## Computed density and volume per atom for a set of elemental crystals

The table lists 19 elemental crystals with their density and volume per atom, calculated with GFN1-xTB in tblite 0.8.0.

```
crystal  structure  density (g/cm³)  volume per atom (Å³)
Ru            R-3m             11.9                14.079
Ru            Fmm2             11.7                14.308
Ge            C2/m              4.8                25.159
Pd             fcc             11.2                15.818
Ag             bcc              9.4                19.063
Ag            Cmcm              9.1                19.727
Ge             R-3              5.4                22.424
Nb             fcc              8.1                19.134
Ir             hcp             20.7                15.404
Pd             bcc             11.2                15.789
C             Ia-3              3.7                 5.397
C         P4_32_12              3.7                 5.425
Pd             hcp             11.1                15.871
Ru             hcp             11.9                14.055
Ru             fcc             11.9                14.059
Ge        P6_3/mmc              5.0                24.349
Rh        P6_3/mmc             11.9                14.320
Ag             hcp              9.5                18.911
C             Fmmm              2.3                 8.594
```

The density is of no clear help in judging the volume per atom for these crystals. For each crystal the density is the mean atomic mass divided by the volume per atom. Expressed in u and Å³, this ratio is converted to g/cm³ by multiplying by 1.6605.